# Table of volume per atom, density of states near the Fermi level and minimum optical phonon frequency, crystals of two elements

The table lists volume per atom, density of states near the Fermi level and minimum optical phonon frequency for 12 crystals of two elements. All values were calculated with HSE06 in the unnamed code.

```json
[
  {"crystal": "In5Ag", "structure": "P4/mmm", "volume per atom (Å³)": 24.786, "DOS within 0.2 eV of the Fermi level (states/eV per atom)": 0.41, "min. optical phonon at Γ (cm⁻¹)": 15.45},
  {"crystal": "Ni4Mo", "structure": "I4/m", "volume per atom (Å³)": 11.244, "DOS within 0.2 eV of the Fermi level (states/eV per atom)": 0.62, "min. optical phonon at Γ (cm⁻¹)": 182.78},
  {"crystal": "MoP", "structure": "P6_3/mmc", "volume per atom (Å³)": 14.104, "DOS within 0.2 eV of the Fermi level (states/eV per atom)": 0.32, "min. optical phonon at Γ (cm⁻¹)": 122.25},
  {"crystal": "Nb2Mo3", "structure": "I4/mmm", "volume per atom (Å³)": 16.252, "DOS within 0.2 eV of the Fermi level (states/eV per atom)": 0.44, "min. optical phonon at Γ (cm⁻¹)": 107.77},
  {"crystal": "MoAs", "structure": "P6_3/mmc", "volume per atom (Å³)": 15.779, "DOS within 0.2 eV of the Fermi level (states/eV per atom)": 0.32, "min. optical phonon at Γ (cm⁻¹)": 105.08},
  {"crystal": "NiGe", "structure": "Pnma", "volume per atom (Å³)": 13.168, "DOS within 0.2 eV of the Fermi level (states/eV per atom)": 0.19, "min. optical phonon at Γ (cm⁻¹)": 107.90},
  {"crystal": "Cu3Pd", "structure": "I4/mmm", "volume per atom (Å³)": 12.806, "DOS within 0.2 eV of the Fermi level (states/eV per atom)": 0.24, "min. optical phonon at Γ (cm⁻¹)": 142.73},
  {"crystal": "In3Cu2", "structure": "P-3m1", "volume per atom (Å³)": 19.687, "DOS within 0.2 eV of the Fermi level (states/eV per atom)": 0.34, "min. optical phonon at Γ (cm⁻¹)": 67.07},
  {"crystal": "Au3Pd", "structure": "I4/mmm", "volume per atom (Å³)": 16.858, "DOS within 0.2 eV of the Fermi level (states/eV per atom)": 0.25, "min. optical phonon at Γ (cm⁻¹)": 87.07},
  {"crystal": "Ag3Pd", "structure": "I4/mmm", "volume per atom (Å³)": 16.919, "DOS within 0.2 eV of the Fermi level (states/eV per atom)": 0.23, "min. optical phonon at Γ (cm⁻¹)": 114.64},
  {"crystal": "Zr3Sn", "structure": "I4/mmm", "volume per atom (Å³)": 22.483, "DOS within 0.2 eV of the Fermi level (states/eV per atom)": 0.65, "min. optical phonon at Γ (cm⁻¹)": 124.36},
  {"crystal": "MoB", "structure": "Cmcm", "volume per atom (Å³)": 10.147, "DOS within 0.2 eV of the Fermi level (states/eV per atom)": 0.34, "min. optical phonon at Γ (cm⁻¹)": 205.50}
]
```

A larger volume per atom mostly goes with a lower minimum optical phonon frequency. Compare Zr3Sn and MoAs. For Zr3Sn, the volume per atom is 22.483 Å³, for MoAs it is 15.779 Å³. So the volume per atom of Zr3Sn is larger. But the minimum optical phonon frequency of Zr3Sn, 124.36 cm⁻¹, is higher than that of MoAs, 105.08 cm⁻¹.